# Crystals that contain vanadium: calculated minimum direct gaps

Below are 7 crystals that contain vanadium with their minimum direct gaps, as calculated using GPAW with PBE+U. Relaxation of the crystal structures had been carried out with PBE beforehand. No calculation is behind the mean atomic mass. It is fixed by the formula.

\begin{tabular}{lrr}
\hline
crystal & minimum direct gap (eV) & mean atomic mass (u) \\
\hline
KV2SbO8 (R-3) & 2.892 & 33 \\
TaVSe5 (Pm) & 0.642 & 90 \\
Li3VO4 (Pmn2\_1) & 4.336 & 17 \\
TaVO5 (Pm) & 1.515 & 45 \\
BiVO4 (Cmmm) & 0.444 & 54 \\
VInO4 (Cmmm) & 0.874 & 38 \\
Ta3VO10 (Pm) & 1.780 & 54 \\
\hline
\end{tabular}

Of all entries, Li3VO4 has the largest minimum direct gap at 4.336 eV, while BiVO4 has the smallest at 0.444 eV. Minimum direct gap and mean atomic mass tend to move in opposite directions here, with some exceptions. Against the tendency, Ta3VO10 shows a larger minimum direct gap than VInO4 (1.780 eV vs. 0.874 eV), while its mean atomic mass is higher (54 u vs. 38 u).